### Computed ionisation energy, electron affinity and band gap of films that contain bismuth

In the following table you will find 9 films that contain bismuth together with their ionisation energy, electron affinity and band gap. All of these numbers were calculated with r2SCAN in VASP 6.6.1. All structures come from an earlier relaxation with PBE.

| crystal | crystal structure | film | ionisation energy (eV) | electron affinity (eV) | band gap (eV) |
|---|---|---|---|---|---|
| Bi2SeO2(101) | I4/mmm | 11.2 Å | 4.759 | 3.096 | 1.66 |
| InBi(110) | zinc blende | 4.8 Å | 4.586 | 3.660 | 0.93 |
| Bi2TeO2(101) | I4/mmm | 3.8 Å | 4.840 | 3.686 | 1.15 |
| BiSeI(010) | Pnma | 8.4 Å | 6.001 | 3.787 | 2.21 |
| BiSb3Te3Se3(010) | Cm | 8.3 Å | 5.120 | 3.995 | 1.12 |
| CdBiS2Br(100) | C2/m | 13.2 Å | 5.290 | 4.277 | 1.01 |
| BiSI(010) | Pnma | 4.2 Å | 6.615 | 4.402 | 2.21 |
| Bi2Se3(100) | Pnma | 5.8 Å | 5.750 | 4.445 | 1.30 |
| LiBiO3(11-20) | R-3c | 8.2 Å | 7.581 | 7.186 | 0.39 |

The electron affinity ranges from 3.096 eV for Bi2SeO2(101) to 7.186 eV for LiBiO3(11-20). As a tendency, the electron affinity and the ionisation energy rise together in this table. Compare CdBiS2Br(100) with BiSeI(010). Although CdBiS2Br(100) has the larger electron affinity, 4.277 eV against 3.787 eV, its ionisation energy of 5.290 eV is lower than that of BiSeI(010), 6.001 eV.